This section records the defect formation energy and gap between filled and empty levels calculated for 13 point defects in crystals that contain tantalum. All values came from r2SCAN calculations carried out in VASP.

```
crystal      crystal structure                                               defect  defect formation energy (eV)  gap between filled and empty levels (eV)
ScZrTaO6                P4_2nm                  Zr-on-Ta antisite, cell of 36 atoms                         1.294                                       0.0
TaNbP2                      Pc     Ta-on-P antisite (site 2 of 2), cell of 32 atoms                         5.673                                       0.0
TaRuSb            half-Heusler                  Ru-on-Sb antisite, cell of 24 atoms                         4.082                                       0.0
Ba2TaBiO6                  R-3                  Ta-on-Bi antisite, cell of 40 atoms                        -1.972                                       0.0
TaAgO3                    R-3c                         Ag vacancy, cell of 39 atoms                         1.004                                       0.0
TaCu3Se4                 P-43m                  Cu-on-Ta antisite, cell of 32 atoms                         4.298                                       0.0
NaLiTa2O6                   R3                         Na vacancy, cell of 39 atoms                         5.699                                       0.0
Ba3MgTaNbO9               P3m1                    Nb interstitial, cell of 31 atoms                         6.888                                       0.4
Y2TaNbO8                    C2                     H interstitial, cell of 25 atoms                         1.692                                       0.6
Ta3NbO10                    P1           O vacancy (site 8 of 10), cell of 27 atoms                         6.566                                       0.7
Li3TaO4                  I-43m  O vacancy (next to 5 Li and 1 Ta), cell of 31 atoms                         7.179                                       1.2
Ta2O5                       Cm          O vacancy (site 11 of 11), cell of 41 atoms                         0.557                                       1.6
LuTaO4                    P2/c                     O interstitial, cell of 25 atoms                         1.453                                       4.3
```

Of the crystals in the table, the O vacancy in Li3TaO4 had the highest defect formation energy, at 7.179 eV, and the Ta-on-Bi antisite in Ba2TaBiO6 the lowest, at -1.972 eV. Knowing the defect formation energy of a crystal in this table gave little indication of its gap between filled and empty levels. The defects carried no charge, and their energies were taken relative to the pure elements with which atoms were exchanged.